## Films with (100) faces: calculated ionisation energy, band gap and electron affinity

For 9 films with (100) faces, we calculated the ionisation energy, band gap and electron affinity with HSE06, using VASP 6.6.1. The results are given below. All structures used here were relaxed beforehand with r2SCAN.

```
crystal	crystal structure	film	ionisation energy (eV)	band gap (eV)	electron affinity (eV)
Zn2AgBO4(100)	I-42m	9.5 Å	7.28	2.14	5.1
TlS(100)	I4/mcm	3.8 Å	6.00	1.91	4.1
Ge(100)	P4_32_12	14.8 Å, H-capped	5.15	1.53	3.6
CuBiSeO(100)	P4/nmm	7.8 Å	4.77	1.25	3.5
In3As2P(100)	I-4m2	4.3 Å	5.52	2.25	3.3
MnSeO3(100)	Pnma	6.0 Å	6.93	3.83	3.1
Si2Ge3Sn(100)	Pmn2_1	4.0 Å, H-capped	5.41	2.80	2.6
Sr2ZrTiO6(100)	I4/m	8.4 Å	7.01	4.49	2.5
Sc2O3(100)	C2/m	5.6 Å	7.33	5.53	1.8
```

A larger electron affinity is, in most cases, accompanied by a smaller band gap. Zn2AgBO4(100) departs from this trend. Its electron affinity is larger than that of CuBiSeO(100) (5.1 eV against 3.5 eV), yet its band gap is larger (2.14 eV against 1.25 eV). Of the crystals in the table, Zn2AgBO4(100) has the largest electron affinity (5.1 eV) and Sc2O3(100) the smallest electron affinity (1.8 eV).